**Substitution energy, change in volume per atom and maximum gap near the Fermi level of point defects in crystals that contain oxygen**

For this part of the report we calculated the substitution energy, change in volume per atom and maximum gap near the Fermi level of 7 point defects in crystals that contain oxygen using BEEF-vdW in VASP 6.6.1, and the results are collected in the table.

```
crystal  crystal structure                      defect  substitution energy (eV)  change in volume (%)  max. gap near the Fermi level (eV)
GaInO3            P6_3/mmc  Ni-doped, cell of 40 atoms                       3.6                 -0.25                                0.33
TiO2              I4_1/amd  Bi-doped, cell of 30 atoms                       7.4                  5.25                                0.97
SrTiO3              I4/mcm  Ag-doped, cell of 40 atoms                      11.1                  1.49                                1.02
ZnO               wurtzite  Te-doped, cell of 36 atoms                       4.1                  3.47                                1.10
MgAl2O4               Cmcm   S-doped, cell of 70 atoms                       5.7                  2.47                                3.84
SiO2                P3_221  Cd-doped, cell of 54 atoms                      10.5                  3.03                                4.80
Y2Si2O7               C2/m  Sr-doped, cell of 33 atoms                       3.9                  2.61                                5.00
```

For these crystals, the change in volume per atom does not follow the substitution energy in any obvious way. The change in volume per atom ranges from -0.25 % for Ni-doped GaInO3 up to 5.25 % for Bi-doped TiO2.

We consider neutral defects only, with energies taken relative to the pure elements as the source and sink of atoms.